11 crystals of four elements with their formation energy, density and mean nearest-neighbour distance, calculated with PBEsol in VASP. Mean atomic mass: from the formula, not from the calculations.

```
crystal     structure  mean atomic mass (u)  formation energy (eV/atom)  density (g/cm³)  mean nearest-neighbour distance (Å)
Mn2Al2SiGe       P4mm                    44                     −0.2942              5.2                                 2.45
Zn2AlCuTe4      I-42m                    91                     −0.3469              5.5                                 2.58
ZrCuMoO6       P4_2nm                    39                     −2.1153              5.6                                 1.94
SrYGaO4          I4mm                    44                     −2.8086              5.9                                 2.06
Nb2Ag2N3F3         C2                    50                     −1.2591              6.6                                 2.03
Ba4TiRuO8        Cmmm                    59                     −2.6647              6.6                                 2.19
BaLa2Cu2O6     I4/mmm                    58                     −2.3283              7.0                                 2.13
CaHfCd2Sn4     P4/mmm                   115                     −0.2830              8.2                                 3.13
VW3Si6Ge2          Cm                    76                     −0.3641              9.3                                 2.59
HfTiNbN3         Imm2                    60                     −1.7221              9.6                                 2.16
TiTaPb2O6      P4/mmm                    74                     −2.3059              9.7                                 2.13
```

Of all entries, CaHfCd2Sn4 has the largest mean nearest-neighbour distance and ZrCuMoO6 the smallest mean nearest-neighbour distance, with 3.13 Å and 1.94 Å. Mostly, a crystal with a higher mean atomic mass also has a larger mean nearest-neighbour distance. For TiTaPb2O6 the mean atomic mass is higher than for Mn2Al2SiGe (74 u, 44 u), but the mean nearest-neighbour distance is smaller (2.13 Å, 2.45 Å).